# Calculated densities of states near the Fermi level of crystals of space group C2/m

In this round I calculated densities of states near the Fermi level for 16 crystals of space group C2/m using FLEUR MaX-R8.1 with PBE, and I list the values here. Mean atomic masses follow from the formulas alone. They are not output of the calculations.

| crystal | mean atomic mass (u) | DOS within 0.2 eV of the Fermi level (states/eV per atom) |
|---|---|---|
| MnFeB8 | 19.73 | 0.13 |
| FeMoB8 | 23.83 | 0.10 |
| Ti3AlN4 | 28.33 | 0.40 |
| ZrTi3N4 | 36.36 | 0.42 |
| V2NiS4 | 41.26 | 0.78 |
| TaNbAl6 | 54.47 | 0.14 |
| VW2Si6 | 65.24 | 0.32 |
| TaWSi4 | 79.52 | 0.24 |
| Cu6Pt | 82.34 | 0.33 |
| Ni4ReMo | 86.16 | 0.66 |
| Mg2PdPt | 87.53 | 0.40 |
| Ni3Pt | 92.79 | 1.64 |
| Ni3Sn4 | 92.99 | 0.44 |
| Nb3Mo4 | 94.65 | 0.54 |
| LaYRu4Sb4 | 111.91 | 0.49 |
| PtIr | 193.65 | 1.29 |

Of the crystals in the table, Ni3Pt has the highest density of states near the Fermi level (1.64 states/eV per atom) and FeMoB8 the lowest density of states near the Fermi level (0.10 states/eV per atom). On the whole, a higher mean atomic mass is mostly found in the crystals whose density of states near the Fermi level is higher. The trend fails for V2NiS4 and Mg2PdPt. V2NiS4 leads in density of states near the Fermi level, 0.78 states/eV per atom to 0.40 states/eV per atom, and yet its mean atomic mass of 41.26 u is lower than the 87.53 u of Mg2PdPt. The mean density of states near the Fermi level differs between the two groups, at 0.92 states/eV per atom for the 4 crystals that contain platinum and 0.39 states/eV per atom for all others.